# Table of calculated density, band gap, static permittivity and volume per atom: crystals of three elements

The table collects the calculated density, band gap, static permittivity and volume per atom of 10 crystals of three elements, obtained with r2SCAN+D3(BJ)-ATM as implemented in the unnamed code.

```
crystal          structure  density (g/cm³)  band gap (eV)  static relative permittivity  volume per atom (Å³)
LaAlO3                R-3c             6.56           4.38                          26.2                10.832
AlAgO2            P6_3/mmc             6.34           1.92                          10.0                10.928
TiSnO4              I4_1md             5.69           2.21                          82.7                11.211
BaTiO3                 R3m             6.00           2.80                          43.5                12.898
BaZrO3    cubic perovskite             6.21           3.75                          51.6                14.782
AlAgS2            P6_3/mmc             4.26           2.08                           9.4                19.398
ZnBe3Te4             P-43m             5.27           2.24                           8.8                23.736
ZnBeTe2              P-4m2             5.44           2.04                           9.3                25.164
Zn3BeTe4             P-43m             5.58           2.31                           9.8                26.629
Rb2PtCl6             Fm-3m             3.98           2.08                           5.4                26.811
```

A broad positive relation between density and static permittivity is seen: the crystals with a higher density mostly show a higher static permittivity. One deviation is seen for LaAlO3 compared with TiSnO4: the density is higher for LaAlO3 (6.56 g/cm³) than for TiSnO4 (5.69 g/cm³), whereas the static permittivity of LaAlO3 (26.2) is lower than that of TiSnO4 (82.7). The static permittivity is highest for TiSnO4 (82.7) and lowest for Rb2PtCl6 (5.4).